## Crystals of space group R-3 and their computed volume per atom, formation energy and minimum direct gap

For 9 crystals of space group R-3 I ran HSE06 calculations in the unnamed plane-wave code. The table shows the resulting volume per atom, formation energy and minimum direct gap. The mean atomic mass isn't a calculated result. It follows directly from the formula.

| crystal | volume per atom (Å³) | mean atomic mass (u) | formation energy (eV/atom) | minimum direct gap (eV) |
|---|---|---|---|---|
| SnPb3O6 | 14.3 | 84 | -1.08 | 2.56 |
| CdPbO3 | 13.9 | 74 | -0.91 | 1.26 |
| HfCdO3 | 13.2 | 68 | -2.59 | 4.72 |
| ZrCdO3 | 13.3 | 50 | -2.56 | 4.96 |
| Y2CdSiO6 | 11.6 | 41 | -2.84 | 5.69 |
| Y2ZnNiO6 | 10.7 | 40 | -2.35 | 3.13 |
| MgGeS3 | 18.9 | 39 | -0.70 | 2.08 |
| MgNiO3 | 9.2 | 26 | -1.56 | 3.26 |
| MgTiO3 | 10.2 | 24 | -3.10 | 5.39 |

Y2CdSiO6 has the largest minimum direct gap in the table at 5.69 eV, and CdPbO3 has the smallest minimum direct gap at 1.26 eV. As a rough trend, the entries with a larger minimum direct gap have a lower formation energy. One case that doesn't fit is ZrCdO3 compared with HfCdO3. The minimum direct gap of ZrCdO3 is 4.96 eV and that of HfCdO3 is 4.72 eV, but the formation energy of ZrCdO3 (-2.56 eV/atom) is higher than the -2.59 eV/atom of HfCdO3.